Listed below are 9 crystals of space group Cm that contain platinum with their mean nearest-neighbour distance and bulk modulus, all calculated with SevenNet-0 using SevenNet.

| crystal | mean nearest-neighbour distance (Å) | bulk modulus (GPa) |
|---|---|---|
| Fe2CoPtB2 | 2.0877 | 226 |
| TaAgPt3 | 2.7538 | 210 |
| NiCu3Pt2 | 2.5428 | 198 |
| TaAg2Pt2 | 2.7474 | 190 |
| TiAu4Pt4 | 2.7671 | 184 |
| CoNi4Pt3Si8 | 2.3415 | 163 |
| CoNi2PtSi8 | 2.3232 | 154 |
| Ni7PtSiGe7 | 2.3750 | 138 |
| Al2CuPt | 2.5371 | 136 |

Among these crystals, the bulk modulus is highest for Fe2CoPtB2 (226 GPa) and lowest for Al2CuPt (136 GPa). No clear trend links the bulk modulus to the mean nearest-neighbour distance here. Crystals that contain silicon, 3 in number, have a mean bulk modulus of 152 GPa, while the rest average 191 GPa.